Below are 11 point defects in crystals that contain germanium with their defect formation energy and outward shift of the neighbours. All values are calculated, with PBEsol in the unnamed plane-wave code.

| crystal | crystal structure | defect | defect formation energy (eV) | mean outward shift of neighbours (Å) |
|---|---|---|---|---|
| GePb4C3 | P-4m2 | C-on-Pb antisite (next to 2 C), cell of 32 atoms | -1.44 | -0.5 |
| Ru4Si3Ge | R3 | Ru vacancy (next to 1 Ge, 6 Ru and 6 Si), cell of 31 atoms | 1.57 | -0.1 |
| ScNbGe2O8 | I-4 | O vacancy (site 1 of 2), cell of 23 atoms | 3.76 | -0.3 |
| SiGe5N8 | I-4 | N vacancy (next to 3 Ge), cell of 27 atoms | 2.54 | -0.1 |
| Ge3SnPb2 | I-4m2 | Pb vacancy, cell of 29 atoms | 1.43 | -0.8 |
| Ge7Sn | R3m | Sn-on-Ge antisite (site 6 of 7), cell of 32 atoms | 0.21 | 0.1 |
| Pt8Si5Ge3 | Cm | Ge-on-Pt antisite (site 5 of 6), cell of 32 atoms | 2.97 | 0.1 |
| Si4GeSn | P-1 | Ge vacancy, cell of 35 atoms | 2.69 | -0.3 |
| Ca3GeO | Imma | O vacancy, cell of 29 atoms | 6.89 | 0.1 |
| SiGe | C2/c | Ge vacancy, cell of 63 atoms | 3.10 | -0.3 |
| RhGe | P2_13 | Ge vacancy, cell of 31 atoms | 0.80 | 0.0 |

The defect formation energy and the outward shift of the neighbours do not appear to be related in any clear way here. The defect formation energy ranges from -1.44 eV for the C-on-Pb antisite in GePb4C3 to 6.89 eV for the O vacancy in Ca3GeO. All defects are treated as neutral. Their energies refer to exchange of atoms with the pure elements.